The table below lists the longitudinal speed of sound and minimum direct gap of 6 crystals of space group R3 that contain sulfur, calculated with PBEsol in VASP 6.6.1.

| crystal | longitudinal speed of sound (km/s) | minimum direct gap (eV) |
|---|---|---|
| Ag3SBr | 3.33 | 0.818 |
| ScAl2InS6 | 6.39 | 2.084 |
| AlGa3S6 | 6.03 | 1.280 |
| ScAlGa2S6 | 6.03 | 1.603 |
| Sc2AlGaS6 | 6.11 | 1.837 |
| Ag3SCl | 3.51 | 0.812 |

- Crystals with a higher longitudinal speed of sound mostly have a larger minimum direct gap as well.
- Compared with Ag3SBr, Ag3SCl has the higher longitudinal speed of sound (3.51 km/s against 3.33 km/s), but its minimum direct gap, 0.812 eV, is smaller than the 0.818 eV of Ag3SBr.
- Averaged over the 3 crystals that contain scandium, the longitudinal speed of sound is 6.18 km/s, compared with 4.29 km/s for the rest.